## Crystals that contain vanadium: formation energy, density and mean nearest-neighbour distance

In this exercise we work with 11 crystals that contain vanadium, whose formation energy, density and mean nearest-neighbour distance were computed at the LAK level in VASP.

```
crystal   structure  formation energy (eV/atom)  density (g/cm³)  mean nearest-neighbour distance (Å)
NbVIn2O8         P2                       -2.45            5.795                                 1.92
HfV4N5         I4/m                       -1.27            7.755                                 2.01
TaV2N3          R32                       -1.25            9.370                                 2.12
VMo2N3          R32                       -0.66            7.993                                 2.15
VW2N3           R32                       -0.56           12.969                                 2.15
HfV2C3        P-3m1                       -0.62            8.531                                 2.15
Ta2VC3        P-3m1                       -0.60           11.656                                 2.19
V3Sb          Pm-3n                       -0.24            7.433                                 2.56
VRu       CsCl type                       -0.33            9.148                                 2.62
VW        CsCl type                       -0.05           13.130                                 2.68
NbVMo2        F-43m                       -0.05            8.523                                 2.77
```

If the rows are compared pairwise, the one with the higher formation energy usually also has the larger mean nearest-neighbour distance. Against the tendency, VW2N3 combines a higher formation energy than Ta2VC3 (-0.56 eV/atom against -0.60 eV/atom) with a mean nearest-neighbour distance that is smaller (2.15 Å against 2.19 Å).